The gap between filled and empty levels and outward shift of the neighbours of point defects in crystals that contain magnesium

For 13 point defects in crystals that contain magnesium, the gap between filled and empty levels and outward shift of the neighbours were calculated with PBEsol using VASP 6.6.1, and the results are gathered in the following table.

| crystal | crystal structure | defect | gap between filled and empty levels (eV) | mean outward shift of neighbours (Å) |
|---|---|---|---|---|
| Mg3ZnF8 | Cmmm | Zn-on-Mg antisite (site 1 of 2), cell of 24 atoms | 4.9 | 0.035 |
| MgZnO2 | R-3m | Mg-on-Zn antisite, +2.4% biaxial strain in the (0001) plane, cell of 28 atoms | 2.5 | -0.022 |
| MgZn2S3 | P3m1 | Zn-on-Mg antisite, cell of 24 atoms | 2.2 | -0.080 |
| CaMg3H8 | Immm | Mg vacancy (site 2 of 2), cell of 23 atoms | 1.7 | -0.151 |
| MgZn3O4 | P3m1 | O vacancy (site 7 of 8), cell of 47 atoms | 1.1 | -0.223 |
| MgZnCd3Te5 | Cm | Mg-on-Cd antisite (site 2 of 3), cell of 30 atoms | 1.1 | -0.024 |
| Mg2ZnO3 | P-3m1 | O vacancy (next to 6 Mg), cell of 23 atoms | 1.0 | 0.015 |
| Mg3ZnSe4 | R-3m | Mg-on-Zn antisite, cell of 32 atoms | 0.9 | 0.044 |
| Mg2SiSnN4 | I-4 | Sn-on-Mg antisite (site 1 of 2), cell of 32 atoms | 0.1 | 0.148 |
| BaSrMgTeO6 | F-43m | Te vacancy, cell of 39 atoms | 0.0 | 0.035 |
| MgSe | wurtzite | Mg vacancy, cell of 35 atoms | 0.0 | -0.061 |
| Mg3Sb2 | P-3m1 | Sb vacancy, −1.5% biaxial strain in the (0001) plane, cell of 44 atoms | 0.0 | -0.072 |
| CaMgC2O6 | R-3 | C vacancy, cell of 39 atoms | 0.0 | -0.232 |

For the crystals considered here, knowing the outward shift of the neighbours says little about the gap between filled and empty levels, as no consistent relation between them can be seen. The largest outward shift of the neighbours in the table is found for the Sn-on-Mg antisite in Mg2SiSnN4, namely 0.148 Å, and the smallest for the C vacancy in CaMgC2O6, namely -0.232 Å.